Minimum direct gap, density and volume per atom of crystals that contain magnesium

Here we consider 15 crystals that contain magnesium and report their minimum direct gap, density and volume per atom, which were calculated at the PBE level with VASP 6.6.1. The mean atomic mass listed in the table follows from the formula alone and was not computed.

| crystal | mean atomic mass (u) | minimum direct gap (eV) | density (g/cm³) | volume per atom (Å³) |
|---|---|---|---|---|
| MgCdW2O8 (P2) | 52.7 | 3.14 | 7.16 | 12.220 |
| MgPb2Se3 (P-3m1) | 112.6 | 0.60 | 6.94 | 26.960 |
| MgCdSn2O6 (R3) | 47.0 | 1.70 | 6.20 | 12.582 |
| MgZn2SnO4 (C2/m) | 42.2 | 1.25 | 5.71 | 12.276 |
| MgCd2HgTe4 (Amm2) | 120.0 | 0.34 | 5.55 | 35.938 |
| Mg3ZnO4 (Pm-3m) | 25.3 | 3.18 | 4.31 | 9.750 |
| MgCdTeS (R3m) | 74.1 | 0.76 | 4.18 | 29.438 |
| Mg4ZnO5 (R-3m) | 24.3 | 3.22 | 4.15 | 9.704 |
| MgZn2TeS2 (Imm2) | 57.8 | 1.23 | 3.97 | 24.188 |
| Mg3Se2S (P-6m2) | 43.8 | 1.82 | 3.61 | 20.131 |
| Mg2TeS (Cm) | 52.1 | 1.93 | 3.07 | 28.204 |
| MgBe3O4 (I-42m) | 14.4 | 5.69 | 2.94 | 8.139 |
| SrMgCl4 (R-3m) | 42.3 | 4.31 | 2.77 | 25.317 |
| MgCl2 (I-42d) | 31.7 | 5.46 | 1.59 | 33.057 |
| LiMgH3 (R3c) | 6.9 | 4.33 | 1.21 | 9.406 |

Of all entries, MgBe3O4 shows the largest minimum direct gap and MgCd2HgTe4 the smallest. On the whole, the mean atomic mass is lower where the minimum direct gap is larger, although the trend is not strict. An example of an exception is provided by MgCdW2O8 and MgZn2SnO4. The minimum direct gap is larger for MgCdW2O8 (3.14 eV) than for MgZn2SnO4 (1.25 eV), but the mean atomic mass is higher for MgCdW2O8, at 52.7 u against 42.2 u.